# Density and band gap of crystals that contain oxygen

Each of the 10 crystals that contain oxygen in this table has its density and band gap given, calculated with revTPSS in VASP.

```
crystal                    density (g/cm³)  band gap (eV)
AlGaO3 (cubic perovskite)              5.0           0.00
BaAl2SnO6 (P4/mmm)                     6.3           0.00
SrAl2PbO6 (P4/mmm)                     6.8           0.00
TiBiO3 (cubic perovskite)              8.3           0.00
HfSiO4 (R-3m)                          8.0           1.74
Li2SnTeO6 (R3)                         5.6           2.09
Al3Ga3WO12 (R3)                        6.0           3.02
SrCaO2 (P4/mmm)                        4.2           3.37
LaAlO3 (cubic perovskite)              6.5           3.43
Ba2ZrSnO6 (Fm-3m)                      6.6           4.20
```

The density ranges from 4.2 g/cm³ for SrCaO2 up to 8.3 g/cm³ for TiBiO3. In this table the band gap and the density show no clear relation. Same band gap within a small margin, 3.37 eV for SrCaO2 and 3.43 eV for LaAlO3, but a clear gap in density: 4.2 g/cm³ and 6.5 g/cm³.